A table of volume per atom and density for crystals of two elements

Using VASP 6.6.1 with RPBE, we calculated the volume per atom and density of 13 crystals of two elements. The results are tabulated here. No calculation enters the mean atomic mass, which is fixed by the formula.

```
crystal     structure  volume per atom (Å³)  mean atomic mass (u)  density (g/cm³)
EuS         rock salt                 26.13                  92.0             5.85
Mg2Si    antifluorite                 21.96                  25.6             1.93
CdS         rock salt                 21.62                  72.2             5.55
ScAs        rock salt                 21.28                  59.9             4.68
SiO2           I4/mmm                 18.04                  20.0             1.84
AgRh          WC type                 16.27                 105.4            10.76
BeS       zinc blende                 14.85                  20.5             2.30
AlRu           P4/mmm                 13.76                  64.0             7.73
ZrN         rock salt                 12.32                  52.6             7.09
WC               Cmmm                 12.03                  97.9            13.52
SiC       zinc blende                 10.63                  20.0             3.13
SiO2           rutile                  8.19                  20.0             4.06
TiH2           I4/mmm                  7.35                  16.6             3.76
```

Among all entries, WC has the highest density at 13.52 g/cm³, while SiO2 (I4/mmm) has the lowest at 1.84 g/cm³. Where the density is higher, the mean atomic mass is usually higher too.

This does not hold for SiO2 (rutile) and Mg2Si: SiO2 (rutile) has the higher density (4.06 g/cm³ against 1.93 g/cm³), but its mean atomic mass is lower (20.0 u against 25.6 u). Although its atoms are heavier, Mg2Si is the less dense of the two. The reason is its larger volume per atom, 21.96 Å³ against 8.19 Å³ for SiO2 (rutile), since density equals mean atomic mass over volume per atom. Crystals that contain silicon (4 in total) have a mean density of 2.74 g/cm³, against 6.80 g/cm³ for the others.